### Mean nearest-neighbour distance, density and formation energy for a set of crystals that contain gallium

Values of mean nearest-neighbour distance, density and formation energy for 15 crystals that contain gallium are given below. They were calculated with Quantum ESPRESSO 7.5 at the LDA level.

| crystal | structure | mean nearest-neighbour distance (Å) | density (g/cm³) | formation energy (eV/atom) |
|---|---|---|---|---|
| GaIr | CsCl type | 2.60 | 16.1 | -0.41 |
| GaBiN2 | P3m1 | 2.03 | 8.3 | 0.07 |
| Ga5InN6 | P-3m1 | 2.12 | 7.8 | -0.26 |
| GaIn3Bi4 | P-43m | 2.79 | 7.4 | 0.05 |
| GaIn3Te4 | I422 | 2.96 | 6.8 | -0.20 |
| AlGaIn2Te4 | I222 | 2.84 | 6.5 | -0.15 |
| Y6GaPbBC | P4mm | 2.59 | 6.1 | -0.48 |
| AlGa3O6 | R3 | 1.89 | 6.0 | -2.50 |
| Ga6AsP2N3 | P31m | 2.05 | 5.4 | -0.27 |
| GaSi | CsCl type | 2.74 | 5.1 | 0.35 |
| AlGaO3 | C2/m | 1.83 | 5.0 | -2.80 |
| Ga3SbP2 | I-4m2 | 2.40 | 4.9 | -0.25 |
| Al2GaN3 | P3m1 | 1.89 | 4.3 | -1.41 |
| Al5GaN6 | P31m | 1.88 | 3.8 | -1.57 |
| Al5GaSb3P3 | Cm | 2.43 | 3.8 | -0.26 |

In most cases, the crystal with the higher formation energy also has the larger mean nearest-neighbour distance. GaBiN2 and GaIr go against this tendency. GaBiN2 has the higher formation energy of the two (0.07 eV/atom against -0.41 eV/atom). Yet its mean nearest-neighbour distance is smaller: 2.03 Å against 2.60 Å. Of all crystals listed, GaIn3Te4 has the largest mean nearest-neighbour distance (2.96 Å) and AlGaO3 the smallest (1.83 Å). Some of these crystals exist only on paper. Calculations like these cannot show whether all of them can be made.